Young's modulus, elastic constant C13 and elastic constant C12 of crystals that contain silver

The Young's modulus, elastic constant C13 and elastic constant C12 given below for 10 crystals that contain silver come from calculations with PET-OMat-S in UPET.

| crystal | structure | Young's modulus (GPa) | C13 (GPa) | C12 (GPa) |
|---|---|---|---|---|
| CuAg2Sn | P3m1 | 27.6 | 61.07 | 74.3 |
| Al4NiAg3 | R3 | 33.5 | 78.90 | 105.6 |
| Ag2AuPdSn2 | P4/nmm | 41.1 | 66.31 | 79.8 |
| BaAg2Se2 | I4/mmm | 46.6 | 33.79 | 25.2 |
| Y2CoAg | P4/mmm | 82.9 | 52.38 | 44.4 |
| NiAg3 | P-6m2 | 90.5 | 68.58 | 95.0 |
| Ag3Rh | P-6m2 | 105.7 | 70.20 | 103.0 |
| Ti2AgPt | P4/mmm | 144.6 | 104.67 | 90.6 |
| LiAgOs2O6 | R32 | 187.8 | 137.62 | 126.2 |
| NiAgIr2 | P3m1 | 199.9 | 126.75 | 171.3 |

There is a general tendency for the Young's modulus to be higher where the elastic constant C13 is higher. A counterexample is Al4NiAg3, whose elastic constant C13 (78.90 GPa) is higher than that of Y2CoAg (52.38 GPa) but whose Young's modulus (33.5 GPa) is lower than the value for Y2CoAg (82.9 GPa).